**Poisson's ratio and maximum zone-centre phonon frequency without LO shift of crystals that contain osmium**

For 8 crystals that contain osmium I ran SevenNet-0 calculations in SevenNet to get the Poisson's ratio and maximum zone-centre phonon frequency without LO shift. The values are in the table.

```
crystal             Poisson's ratio  max. phonon at Γ, no LO shift (cm⁻¹)
CaOsSeO2 (P4/mmm)              0.42                                   587
Os2As2O7 (Fd-3m)               0.34                                   669
Sc2Os2O7 (Fd-3m)               0.35                                   680
HfVMnOs (F-43m)                0.44                                   165
Sr3ZrOsO7 (I4mm)               0.31                                   676
In2Os2O7 (Fd-3m)               0.33                                   634
La3Fe4Os4B6 (Fmm2)             0.37                                   604
Os2Sb2O7 (Fd-3m)               0.35                                   638
```

I see a tendency for the maximum zone-centre phonon frequency without LO shift to be lower where the Poisson's ratio is higher. I note Sc2Os2O7 as an exception. Against In2Os2O7, it has the higher Poisson's ratio (0.35 against 0.33), while its maximum zone-centre phonon frequency without LO shift is higher (680 cm⁻¹ against 634 cm⁻¹). Of all rows, HfVMnOs shows the highest Poisson's ratio, at 0.44. The lowest Poisson's ratio belongs to Sr3ZrOsO7, at 0.31.